**Elemental crystals and their computed volume per atom and density**

These are my PBE results from VASP for 11 elemental crystals, listing the volume per atom and density of each.

<table>
<tr><th>crystal</th><th>structure</th><th>volume per atom (Å³)</th><th>density (g/cm³)</th></tr>
<tr><td>Os</td><td>Pm-3n</td><td>14.75</td><td>21.42</td></tr>
<tr><td>Re</td><td>bcc</td><td>15.09</td><td>20.49</td></tr>
<tr><td>Pt</td><td>Fd-3m</td><td>16.69</td><td>19.41</td></tr>
<tr><td>Ru</td><td>Pm-3m</td><td>15.85</td><td>10.59</td></tr>
<tr><td>Hg</td><td>Pm-3n</td><td>31.79</td><td>10.48</td></tr>
<tr><td>Cu</td><td>Fmmm</td><td>12.62</td><td>8.36</td></tr>
<tr><td>Sc</td><td>Pm-3m</td><td>26.21</td><td>2.85</td></tr>
<tr><td>Sr</td><td>Fm-3m</td><td>70.64</td><td>2.06</td></tr>
<tr><td>Cs</td><td>I4_1/amd</td><td>122.57</td><td>1.80</td></tr>
<tr><td>Ca</td><td>Fmmm</td><td>42.89</td><td>1.55</td></tr>
<tr><td>Ca</td><td>Ia-3d</td><td>50.80</td><td>1.31</td></tr>
</table>

- The density and the volume per atom run against each other fairly well: a higher density mostly means a smaller volume per atom, with some exceptions.
- One case that doesn't fit is Pt compared with Cu. The density of Pt is 19.41 g/cm³ and that of Cu is 8.36 g/cm³, but the volume per atom of Pt (16.69 Å³) is larger than the 12.62 Å³ of Cu.
- The density of Pt is higher than that of Cu despite the larger volume per atom, simply because the mean atomic mass of Pt is 195.1 u, against 63.5 u for Cu.
- A further case is Sr against Ca (Fmmm). Although Sr has the higher density (2.06 g/cm³ vs. 1.55 g/cm³), the volume per atom of Sr is larger than that of Ca (Fmmm), 70.64 Å³ vs. 42.89 Å³.
- The mean atomic mass explains it. For Sr it is 87.6 u, compared with 40.1 u for Ca (Fmmm), and that more than makes up for the larger volume per atom of Sr.
- Of all the entries, Os comes out with the highest density (21.42 g/cm³), while the lowest density belongs to Ca (Ia-3d) (1.31 g/cm³).